### Density and transverse speed of sound of crystals that contain scandium

Listed are 9 crystals that contain scandium together with their density and transverse speed of sound. The values were calculated in MACE with MACE-MPA-0+D3(BJ).

```
crystal      structure  density (g/cm³)  transverse speed of sound (km/s)
LuScAl2O6           R3             6.19                             3.966
Sc2SiGeO7           Cm             3.77                             3.958
BaSc2TiO6         Imm2             4.77                             3.351
Y2ScCu2AgO6         C2             5.11                             2.552
ScAlInN3          P3m1             5.90                             4.519
ScInCu2O4        P-31m             5.41                             2.507
Ca2ScBiO6          R-3             5.32                             3.485
YSc2InO6            R3             5.06                             3.710
Sc3GaN4           Cmmm             5.02                             5.227
```

At the upper end of the density values stands LuScAl2O6, with 6.19 g/cm³. At the lower end stands Sc2SiGeO7, with 3.77 g/cm³. The values of the transverse speed of sound and of the density appear largely unrelated in the present selection. The transverse speed of sound hardly distinguishes LuScAl2O6 (3.966 km/s) from Sc2SiGeO7 (3.958 km/s), whereas the density does, being 6.19 g/cm³ for the former and 3.77 g/cm³ for the latter. It should be kept in mind that calculations of this type say nothing about whether all of these crystals can be made. Some exist only on paper.